Table of bulk modulus, formation energy and density for crystals that contain strontium

The following 12 crystals that contain strontium were calculated with PET-OMAD-S in UPET, and the table gives their bulk modulus, formation energy and density.

| crystal | structure | bulk modulus (GPa) | formation energy (eV/atom) | density (g/cm³) |
|---|---|---|---|---|
| Ba3Sr | Fm-3m | 9.0 | 0.0023 | 3.689 |
| KSr2AsI2 | P-6m2 | 22.0 | -1.4429 | 4.091 |
| SrMgTe4 | P2_1/c | 33.1 | -0.7907 | 5.211 |
| Sr6GaP5 | P6_3/mcm | 36.2 | -1.0265 | 3.353 |
| Sr3CaPb12 | Im-3m | 38.0 | -0.3861 | 9.697 |
| SrCa3Pb12 | Im-3m | 39.2 | -0.3745 | 9.603 |
| Sr4Te3S | Pm-3m | 42.0 | -1.7925 | 4.694 |
| BaSrBi6 | P4/mmm | 45.8 | -0.5206 | 9.698 |
| Sr3CaSi8 | C222 | 57.2 | -0.4246 | 3.394 |
| SrZn2Ag2 | I4/mmm | 58.3 | -0.2034 | 6.925 |
| SrB6 | Pm-3m | 131.9 | -0.4455 | 3.481 |
| Sr2ZrHfN4 | C2/m | 158.4 | -1.5230 | 7.391 |

No clear dependence of the bulk modulus on the density can be read from the table.